Formation energy, mean nearest-neighbour distance and band gap across crystals of space group Pbcn

Here we collect 16 crystals of space group Pbcn. For each, the formation energy, mean nearest-neighbour distance and band gap were calculated with r2SCAN, using VASP.

```
crystal  formation energy (eV/atom)  mean nearest-neighbour distance (Å)  band gap (eV)
Y2O3                        −3.8764                                2.235            4.9
Sc2O3                       −3.8225                                2.073            4.1
ZrO2                        −3.7621                                2.047            4.8
TiO2                        −3.3649                                1.881            3.0
CaCl2                       −2.7205                                2.735            6.2
ZnF2                        −2.5945                                1.996            4.3
Ga2O3                       −2.0399                                1.941            3.2
GeO2                        −1.8278                                1.869            2.7
TiS2                        −1.4093                                2.338            0.5
CdCl2                       −1.3236                                2.622            3.2
TiSe2                       −1.1879                                2.469            0.2
PbO2                        −0.9986                                2.140            0.0
PbSe2                       −0.3448                                2.615            0.3
SnS2                        −0.3222                                2.527            0.0
W2B                         −0.0984                                2.144            0.0
W2C                         −0.0300                                2.105            0.0
```

Crystals with a higher formation energy mostly have a smaller band gap, although this is a tendency rather than a strict rule. Not every pair follows this. Although CaCl2 has a higher formation energy than Sc2O3 (−2.7205 eV/atom against −3.8225 eV/atom), its band gap is larger (6.2 eV against 4.1 eV). The mean formation energy is −2.8132 eV/atom among the 7 crystals that contain oxygen and −1.1146 eV/atom among the rest. For TiO2 −3.3649 eV/atom, TiS2 −1.4093 eV/atom, TiSe2 −1.1879 eV/atom, which differ only in one element from the same group, the formation energy increases from each crystal to the next. The highest formation energy in the table belongs to W2C (−0.0300 eV/atom). The lowest formation energy belongs to Y2O3 (−3.8764 eV/atom).